# Shear modulus, elastic constant C11 and mean nearest-neighbour distance across crystals that contain aluminium

Here we give calculated shear modulus, elastic constant C11 and mean nearest-neighbour distance for 7 crystals that contain aluminium. All values come from revPBE runs in the unnamed plane-wave code.

```
crystal           structure  shear modulus (GPa)  C11 (GPa)  mean nearest-neighbour distance (Å)
ScAlO3     cubic perovskite                  125        364                                1.985
AlSbO3     cubic perovskite                  107        299                                2.047
AlBiO3     cubic perovskite                  110        292                                2.066
AlRuO3     cubic perovskite                   84        283                                2.021
TaAlPb2O6             Fm-3m                   84        244                                2.140
AlP                wurtzite                   45        146                                2.394
AlAs               wurtzite                   38        121                                2.492
```

The largest mean nearest-neighbour distance in the table belongs to AlAs (2.492 Å), the smallest to ScAlO3 (1.985 Å). Across the table, elastic constant C11 and mean nearest-neighbour distance mostly move in opposite directions, a higher elastic constant C11 usually meaning a smaller mean nearest-neighbour distance. Compare AlSbO3 and AlRuO3: AlSbO3 has the higher elastic constant C11, 299 GPa against 283 GPa, yet its mean nearest-neighbour distance of 2.047 Å is larger than the 2.021 Å found for AlRuO3.